# Band gap, maximum zone-centre phonon frequency without LO shift and minimum optical phonon frequency for a set of crystals of space group P2_1

Listed below are the calculated band gap, maximum zone-centre phonon frequency without LO shift and minimum optical phonon frequency of 12 crystals of space group P2_1. The calculations were done with PBEsol in the unnamed plane-wave code.

```
crystal	band gap (eV)	max. phonon at Γ, no LO shift (cm⁻¹)	min. optical phonon at Γ (cm⁻¹)
WMoO6	1.3	1014	48.9
ZnTeH4N2	2.2	3314	41.0
CsPH2O4	5.3	2527	30.9
Mn2SiGe	0.0	451	154.6
Ru2SiGe	0.2	426	135.7
SiCO4	6.3	1221	128.1
NbAlO4	2.6	821	132.9
AlGaIn2N4	0.8	696	97.7
ScNbO4	2.7	785	115.2
YNbO4	2.6	756	113.8
Re2SiGe	0.0	433	110.6
Co2SiGe	0.0	422	121.1
```

In most cases, a higher maximum zone-centre phonon frequency without LO shift goes together with a larger band gap. ZnTeH4N2 is an exception to this trend: its maximum zone-centre phonon frequency without LO shift is higher than that of ScNbO4 (3314 cm⁻¹ against 785 cm⁻¹), yet its band gap is smaller (2.2 eV against 2.7 eV). The tendency is broken again by WMoO6 and YNbO4. For WMoO6 we find a higher maximum zone-centre phonon frequency without LO shift than for YNbO4, namely 1014 cm⁻¹ against 756 cm⁻¹, and yet a band gap of 1.3 eV, which is smaller than the 2.6 eV found for YNbO4. For the 6 crystals that contain oxygen, the mean band gap comes to 3.5 eV. The other crystals give a mean of 0.5 eV. The band gaps from PBEsol are, as a rule, smaller than measured band gaps.